The table lists formation energy, density and mean nearest-neighbour distance for 11 crystals that contain germanium, calculated with PET-OMat-S in UPET 0.3.1.

```
crystal,structure,formation energy (eV/atom),density (g/cm³),mean nearest-neighbour distance (Å)
Si10GeSnC8,P1,0.2166,3.67,1.867
SiGe2Sn3N8,Cm,0.0211,6.54,1.981
Ge4PbC5,R3m,0.6806,6.89,2.008
Mn3Ge,Pm-3n,-0.0886,8.41,2.339
Cu2GeSe3,Cc,-0.2414,5.42,2.415
ZrCoGe2,Pmc2_1,-0.3024,7.45,2.498
Ti2Ag2SiGe,Pmn2_1,-0.2686,6.93,2.552
YCu2Ge2,I4/mmm,-0.5152,7.07,2.572
Ge11Sn5,P3m1,0.0483,5.19,2.586
Ge2SnTe2Se,P3m1,-0.2065,5.80,2.851
GeSnPb12,R3m,0.2778,7.65,2.967
```

The formation energy is highest for Ge4PbC5 (0.6806 eV/atom) and lowest for YCu2Ge2 (-0.5152 eV/atom). No clear link between density and formation energy appears in these data. Although Ge4PbC5 and Ti2Ag2SiGe have almost equal density (6.89 g/cm³, 6.93 g/cm³), the formation energy is 0.6806 eV/atom for Ge4PbC5 and -0.2686 eV/atom for Ti2Ag2SiGe.